# Films that contain nitrogen: density of states near the Fermi level and work function

Calculations with LDA in SIESTA supply the density of states near the Fermi level and work function of the 11 films that contain nitrogen shown below. These calculations start from structures that had been relaxed with r2SCAN.

| crystal | crystal structure | film | DOS within 0.2 eV of the Fermi level (states/eV per atom) | work function (eV) |
|---|---|---|---|---|
| Zr2TaC2N(001) | I4/mmm | 6.8 Å | 0.29 | 3.2 |
| Hf3CN2(001) | Immm | 19.3 Å | 0.29 | 2.7 |
| Ti3CN2(001) | I4/mmm | 6.4 Å | 0.32 | 3.2 |
| ZrN(001) | rock salt | 20.5 Å | 0.34 | 2.4 |
| HfTiN2(010) | Pmmn | 8.7 Å | 0.41 | 2.6 |
| Zr2Hf3N5(010) | Immm | 9.0 Å | 0.42 | 2.2 |
| TiNbN2(001) | I4_1/amd | 8.6 Å | 0.45 | 3.2 |
| YNbN2(11-20) | P6_3/mmc | 7.9 Å | 0.52 | 2.7 |
| ZrHf2TiN4(010) | C2/m | 7.9 Å | 0.53 | 3.1 |
| Nb6C5N(10-10) | P-31m | 13.8 Å | 0.55 | 4.0 |
| Hf4CN(010) | Cmmm | 11.3 Å | 0.75 | 3.0 |

Comparison of the density of states near the Fermi level with the work function reveals no consistent tendency in either direction.